The values in the following table are the band gap and effective electron mass of 12 crystals that contain tellurium. I obtained them from PBEsol calculations carried out in the unnamed plane-wave code. Unlike the other columns, the mean atomic mass comes from the formula and not from any calculation.

| crystal | band gap (eV) | electron mass (mₑ) | mean atomic mass (u) |
|---|---|---|---|
| Ba2CaTeO6 (Fm-3m) | 3.4 | 0.467 | 53.83 |
| ZnBeTe2 (I-42d) | 1.9 | 0.344 | 82.40 |
| Mg7ZnTe2Se6 (Amm2) | 1.6 | 0.175 | 60.28 |
| Mg3Zn2CdTe6 (P31m) | 1.3 | 0.111 | 90.14 |
| BaNa2SiTe4 (I-42m) | 1.0 | 0.365 | 90.22 |
| Tl2TeS4 (I4/m) | 0.8 | 0.318 | 94.94 |
| ZnCdTeSe (R3m) | 0.6 | 0.067 | 96.09 |
| Mg2TeSe (R-3m) | 0.5 | 0.242 | 63.80 |
| Pb5Te2Se2S (R3m) | 0.4 | 0.117 | 148.12 |
| Pb4TeSe2S (P4mm) | 0.3 | 0.261 | 143.30 |
| Cd4HgTe5 (Imm2) | 0.3 | 0.030 | 128.82 |
| Ge2Bi2Te5 (Cm) | 0.3 | 0.163 | 133.47 |

Where one crystal has a larger band gap than another, its mean atomic mass is usually lower. The tendency does not hold for BaNa2SiTe4 and Mg2TeSe: with 1.0 eV the band gap of BaNa2SiTe4 is larger than the 0.5 eV of Mg2TeSe, while the mean atomic mass of BaNa2SiTe4, 90.22 u, is higher than that of Mg2TeSe, 63.80 u. With PBEsol, I expect band gaps that are usually smaller than the measured values.